The table below lists the bulk modulus, Poisson's ratio and band gap of 7 crystals that contain selenium, calculated with LDA in SIESTA 5.4.2.

| crystal | structure | bulk modulus (GPa) | Poisson's ratio | band gap (eV) |
|---|---|---|---|---|
| GaInTeSe | P-6m2 | 32 | 0.271 | 0.199 |
| W2Te3Se | C2/m | 55 | 0.187 | 0.638 |
| SnPb2TeSe2 | I4/mmm | 55 | 0.268 | 0.000 |
| Pb3SeS2 | P-3m1 | 62 | 0.266 | 0.219 |
| ReSeS | P-3m1 | 63 | 0.271 | 0.000 |
| WSe3 | P6/mmm | 63 | 0.280 | 0.000 |
| MgSe | rock salt | 68 | 0.216 | 1.799 |

As a rule, though not without exceptions, a higher Poisson's ratio goes together with a smaller band gap in this table. One departure from the trend: GaInTeSe has a higher Poisson's ratio than SnPb2TeSe2 (0.271 versus 0.268), while its band gap is larger (0.199 eV versus 0.000 eV).